Crystals that contain nickel and their Fermi velocity and maximum atomic spin moment

The table below lists the Fermi velocity and maximum atomic spin moment of 8 crystals that contain nickel, calculated with revPBE in SIESTA. Before these calculations, the structures had been relaxed with a different method, PBE.

```
crystal    structure  mean Fermi velocity (×10⁵ m/s)  max. spin moment of an atom (μB)
FeNiPt          P3m1                           3.977                               2.9
ZnCdFeNi        Pmm2                           3.466                               2.7
Co2NiCu         R-3m                           3.178                               1.7
Fe2CoNi       P4/mmm                           2.442                               2.9
FeCoNi2        F-43m                           2.222                               2.8
AlNi3     Cu3Au type                           2.163                               0.2
NiRh2Sn      Heusler                           1.758                               0.7
LiNiO2          R-3m                           1.577                               0.8
```

Crystals with a larger maximum atomic spin moment mostly have a higher Fermi velocity as well. An exception is Fe2CoNi: its maximum atomic spin moment is larger than that of ZnCdFeNi (2.9 μB against 2.7 μB), yet its Fermi velocity is lower (2.442 ×10⁵ m/s against 3.466 ×10⁵ m/s).